### Calculated maximum shift of a host atom and outward shift of the neighbours of potassium vacancies

For 9 potassium vacancies, UPET calculations at the PET-OMat-S level give the maximum shift of a host atom and outward shift of the neighbours shown below.

| crystal | crystal structure | defect | max. shift of a host atom (Å) | mean outward shift of neighbours (Å) |
|---|---|---|---|---|
| CsKIBr | Pmm2 | K vacancy, +1% biaxial strain in the (100) plane, cell of 31 atoms | 0.672 | 0.253 |
| KPb2 | cubic Laves | K vacancy, cell of 23 atoms | 0.143 | -0.053 |
| K4Li2AsP | Amm2 | K vacancy (site 2 of 2), −3% biaxial strain in the (001) plane, cell of 31 atoms | 0.587 | -0.134 |
| K2NiO2 | I4/mmm | K vacancy, −1% biaxial strain in the (001) plane, cell of 24 atoms | 0.174 | 0.171 |
| KNaMg2As2 | P4mm | K vacancy, cell of 23 atoms | 0.274 | -0.095 |
| K3Ca2SbO6 | Fddd | K vacancy (site 2 of 2), cell of 23 atoms | 0.210 | 0.046 |
| RbKSn2O3 | R-3m | K vacancy, cell of 27 atoms | 0.172 | 0.172 |
| KMgF3 | cubic perovskite | K vacancy, cell of 39 atoms | 0.074 | 0.074 |
| K2SnAs2S6 | P-3 | K vacancy, cell of 32 atoms | 0.372 | -0.068 |

No clear link between outward shift of the neighbours and maximum shift of a host atom appears here.